# Calculated volume per atom and density across crystals of space group P6_3/mmc that contain osmium

Using PBE in the unnamed plane-wave code, we calculated the volume per atom and density of 13 crystals of space group P6_3/mmc that contain osmium, and the results are listed below. Unlike the other columns, the mean atomic mass comes straight from the formula rather than from the calculations.

| crystal | volume per atom (Å³) | mean atomic mass (u) | density (g/cm³) |
|---|---|---|---|
| OsH3 | 5.84 | 48.3 | 13.73 |
| OsC2 | 15.18 | 71.4 | 7.81 |
| K3Os | 36.16 | 76.9 | 3.53 |
| Na2Os | 18.71 | 78.7 | 6.99 |
| ScGaOs | 16.63 | 101.6 | 10.15 |
| OsBr2 | 27.73 | 116.7 | 6.99 |
| Os2O | 12.10 | 132.2 | 18.14 |
| Ba3PdOs | 33.64 | 141.7 | 7.00 |
| Os3N | 13.41 | 146.2 | 18.10 |
| KOs3 | 26.87 | 152.4 | 9.42 |
| ZrOs3 | 15.88 | 165.5 | 17.31 |
| CsHf2Os | 34.18 | 170.0 | 8.26 |
| TlOs2 | 17.19 | 194.9 | 18.83 |

Of all entries, K3Os has the largest volume per atom at 36.16 Å³, and OsH3 has the smallest volume per atom at 5.84 Å³. There is a general tendency for the volume per atom to be smaller in crystals whose density is higher. Exceptions exist. Take TlOs2: its density, 18.83 g/cm³, is higher than that of OsH3, 13.73 g/cm³. Yet its volume per atom, 17.19 Å³, is larger than that of OsH3, 5.84 Å³. Although the atoms of TlOs2 take up more space than those of OsH3, TlOs2 is denser. This comes down to mass alone: a mean atomic mass of 194.9 u against 48.3 u. Density is mean atomic mass divided by volume per atom, and here the mass difference wins. Despite nearly matching density (6.99 g/cm³ for Na2Os, 7.00 g/cm³ for Ba3PdOs), the two differ clearly in volume per atom, with 18.71 Å³ and 33.64 Å³.